For 11 crystals of space group C2 we compute the formation energies with PBE, using VASP 6.6.1, and collect the results in the table below. The formula of each crystal fixes its mean atomic mass, so this column is not a computed result.

| crystal | formation energy (eV/atom) | mean atomic mass (u) |
|---|---|---|
| AlGa5Sb4As2 | -0.22 | 84.37 |
| Ga4FeAgSe8 | -0.44 | 76.74 |
| Au4Br3N3 | 0.85 | 106.96 |
| PdPtF8 | -1.22 | 45.35 |
| Au4N3Cl3 | 0.78 | 93.63 |
| Ga2Cu2Se3S | -0.50 | 66.94 |
| Ti2SiGe3 | -0.43 | 56.95 |
| Mn6BP | -0.31 | 46.43 |
| Li2PdO2 | -1.30 | 30.46 |
| LiCuAg6O4 | -0.36 | 65.14 |
| Nb4AsP3 | -0.94 | 67.43 |

- For the formation energy, Au4Br3N3 marks the upper end of the table at 0.85 eV/atom, and Li2PdO2 marks the lower end at -1.30 eV/atom.
- The mean atomic mass and the formation energy largely move together: where the mean atomic mass is higher, the formation energy is usually higher too.
- One exception concerns Nb4AsP3 and Mn6BP: Nb4AsP3 has the higher mean atomic mass, 67.43 u compared with 46.43 u, but its formation energy, -0.94 eV/atom, is lower than the -0.31 eV/atom of Mn6BP.